We calculated the formation energy, volume per atom and density of 10 crystals of four elements with PBEsol, using the unnamed plane-wave code, and collected the results in this table. No calculation is needed for the mean atomic mass, since the formula fixes it.

| crystal | formation energy (eV/atom) | mean atomic mass (u) | volume per atom (Å³) | density (g/cm³) |
|---|---|---|---|---|
| Zr2SiGeO8 (Imm2) | -2.7219 | 34 | 10.69 | 5.32 |
| SrYCoO4 (Cmmm) | -2.4868 | 43 | 11.67 | 6.09 |
| Mg2Zn3CdO6 (Cm) | -1.7688 | 38 | 12.43 | 5.04 |
| Sr3Ta2NbO9 (P-3m1) | -2.9549 | 57 | 12.99 | 7.35 |
| MgZr2N3Cl (P4/mmm) | -1.5145 | 41 | 13.53 | 4.98 |
| LaNbSn2O6 (Fm-3m) | -2.0121 | 57 | 15.64 | 6.00 |
| Sc2Hf2Cu3Ag (I4mm) | -0.1458 | 93 | 17.19 | 9.00 |
| Hg3SnTe2S2 (P4/mmm) | -0.1176 | 130 | 24.80 | 8.70 |
| Ga2In2TeSe3 (Fmm2) | -0.4086 | 92 | 25.67 | 5.93 |
| AlGa2InSb4 (Pc) | -0.0882 | 96 | 30.13 | 5.29 |

There is a general tendency here: the volume per atom is mostly larger where the mean atomic mass is higher. SrYCoO4 doesn't follow this tendency: its mean atomic mass is higher than that of Mg2Zn3CdO6 (43 u against 38 u), yet its volume per atom is smaller (11.67 Å³ against 12.43 Å³). On average, the volume per atom is 12.68 Å³ for the 5 crystals that contain oxygen and 22.26 Å³ for the rest. AlGa2InSb4 comes out on top for volume per atom with 30.13 Å³, while Zr2SiGeO8 sits at the bottom with 10.69 Å³. Sc2Hf2Cu3Ag and Ga2In2TeSe3 have nearly the same mean atomic mass (93 u and 92 u), but clearly different values of volume per atom: 17.19 Å³ and 25.67 Å³.